Computed values of electron affinity, minimum direct gap and ionisation energy for films with (11-20) faces

The table below lists the electron affinity, minimum direct gap and ionisation energy of 12 films with (11-20) faces, all of which were calculated with MS2 in VASP. For the structures, I used geometries that had been relaxed earlier with PBEsol.

```
crystal           crystal structure             film  electron affinity (eV)  minimum direct gap (eV)  ionisation energy (eV)
LaYO3(11-20)                   P3m1            7.6 Å                    1.12                      3.3                    4.21
Sn2SeS(11-20)                  R-3m            8.3 Å                    3.81                      0.9                    4.63
AlBBiAs(11-20)                  R3m            3.9 Å                    3.76                      1.5                    5.20
Al2GaP2N(11-20)                P3m1            7.3 Å                    4.10                      1.8                    5.86
AlGaPN(11-20)                  P3m1            6.9 Å                    3.54                      1.9                    5.42
AlIn4AsP4(11-20)                R3m            6.2 Å                    4.71                      0.8                    5.43
SiGe(11-20)                    P3m1  7.9 Å, H-capped                    3.29                      1.6                    4.88
AlSb(11-20)                wurtzite           10.9 Å                    3.87                      1.5                    5.23
BaTiSe3(11-20)                 P3m1            4.5 Å                    3.31                      1.9                    5.19
AlBN2(11-20)                   P3m1            7.1 Å                    2.34                      2.7                    5.02
InAlSb2(11-20)                  R3m            6.7 Å                    4.75                      0.4                    4.91
NaSbTe2(11-20)                 R-3m           10.9 Å                    3.97                      0.6                    4.56
```

Crystals with a larger electron affinity tend to have a smaller minimum direct gap, although this is a general tendency and not a strict rule. An example that breaks the trend is Al2GaP2N(11-20), whose electron affinity of 4.10 eV is larger than the 3.81 eV of Sn2SeS(11-20), but whose minimum direct gap of 1.8 eV is larger than the 0.9 eV of Sn2SeS(11-20).